This table gives the mean nearest-neighbour distance, formation energy and density of 7 crystals of three elements as calculated with PET-OMat-S in UPET 0.3.1. The mean atomic mass is given for reference and is obtained from the formula alone.

| crystal | structure | mean nearest-neighbour distance (Å) | formation energy (eV/atom) | mean atomic mass (u) | density (g/cm³) |
|---|---|---|---|---|---|
| CdRh2Sn | Heusler | 2.799 | -0.33 | 109.23 | 10.75 |
| InPtSn | P-4m2 | 2.802 | -0.48 | 142.87 | 10.38 |
| Pb3TeSe2 | C2/m | 3.127 | -0.51 | 151.19 | 7.90 |
| Y3InN4 | P4/mmm | 2.393 | -1.27 | 54.70 | 6.31 |
| Si3GePb2 | P-6m2 | 2.522 | 0.35 | 95.21 | 5.69 |
| CaZn2N2 | P2/m | 2.067 | -0.20 | 39.77 | 4.74 |
| CsRbCl8 | Pc | 2.484 | -1.07 | 50.20 | 2.37 |

Crystals with a larger mean nearest-neighbour distance tend to have a higher mean atomic mass as well. CsRbCl8 and Y3InN4 go against this tendency: CsRbCl8 has the larger mean nearest-neighbour distance (2.484 Å against 2.393 Å), yet its mean atomic mass is lower, 50.20 u against 54.70 u.